Overview of minimum direct gap, volume per atom and density in crystals of space group F-43m

SIESTA 5.4.2 calculations at the LDA level provide the minimum direct gap, volume per atom and density listed here for 9 crystals of space group F-43m. The column for mean atomic mass is derived from the formula alone.

| crystal | minimum direct gap (eV) | mean atomic mass (u) | volume per atom (Å³) | density (g/cm³) |
|---|---|---|---|---|
| MgIn4CdSe8 | 0.49 | 87.7 | 25.706 | 5.665 |
| MgIn4CdS8 | 1.53 | 60.9 | 22.282 | 4.538 |
| HfSnO4 | 3.93 | 60.2 | 29.030 | 3.443 |
| HfTiO4 | 4.07 | 48.4 | 26.300 | 3.055 |
| Zr5SiN8 | 0.81 | 42.6 | 12.335 | 5.733 |
| MgGa4CdO8 | 2.42 | 38.8 | 10.825 | 5.957 |
| SiGe5N8 | 1.79 | 35.9 | 9.665 | 6.176 |
| ZrSiO4 | 5.21 | 30.6 | 23.020 | 2.204 |
| BeSO4 | 6.13 | 17.5 | 14.692 | 1.979 |

In most cases, the crystals whose minimum direct gap is larger have a lower density. Not every pair follows this. For SiGe5N8, the minimum direct gap is larger than for MgIn4CdSe8 (1.79 eV against 0.49 eV), but the density is higher (6.176 g/cm³ against 5.665 g/cm³). Density averages 3.328 g/cm³ among the 5 crystals that contain oxygen and 5.528 g/cm³ among the others.